Table of distance to the site's neighbours and change in volume per atom: point defects in crystals that contain nitrogen

The table gives distance to the site's neighbours and change in volume per atom for 19 point defects in crystals that contain nitrogen, calculated with CHGNet 0.3.0 in the chgnet package.

```
crystal,crystal structure,defect,mean distance to neighbours (Å),change in volume (%)
Mg3BN3,P6_3/mmc,"Fe-doped, cell of 42 atoms",2.0425,-0.520
In2AsN,P3m1,12.5% Cd,2.3198,-0.485
Zr2HfN3,P-3m1,16.7% O,2.3497,-0.350
Ge3Sn3N8,R-3m,"Cr-doped, cell of 28 atoms",1.9365,-0.118
GaIn2N3,P3m1,"Sn-doped, cell of 24 atoms",2.0932,0.004
AlIn3P3N,Amm2,16.7% Ge,2.3734,0.280
Hf2TiNb3N6,P3m1,16.7% O,2.3083,0.291
InN,wurtzite,25% Cd,2.2433,1.355
Al7GaN8,Pm,6.25% C,1.9326,1.377
ScGaIn2N4,P3m1,"Cd-doped, cell of 32 atoms",2.2769,2.079
Si5GeN8,I-4,12.5% C,1.8167,2.453
GaAl3N4,P-43m,12.5% C,1.9441,2.771
WN,WC type,5.56% La,2.4231,3.331
Al3Ga2InN6,P3m1,"S-doped, cell of 36 atoms",2.3337,3.804
Li2CN2,I4/mmm,"S-doped, cell of 45 atoms",1.6394,3.986
HfTi3N4,Cmmm,8.33% Pb,2.3726,4.182
Si3N4,P6_3/m,16.7% Ga,1.8782,4.995
Ta3CN2,Amm2,16.7% Bi,2.4632,5.643
Hf2Ti3CN4,R3m,25% S,2.6170,10.071
```

Hf2Ti3CN4 with 25% S has the largest change in volume per atom in the table, at 10.071 %, and Fe-doped Mg3BN3 the smallest, at -0.520 %. Knowing the change in volume per atom of a crystal in this table says little about its distance to the site's neighbours. Taking the 3 crystals that contain carbon, the change in volume per atom averages 6.567 %, against 1.591 % for the remainder.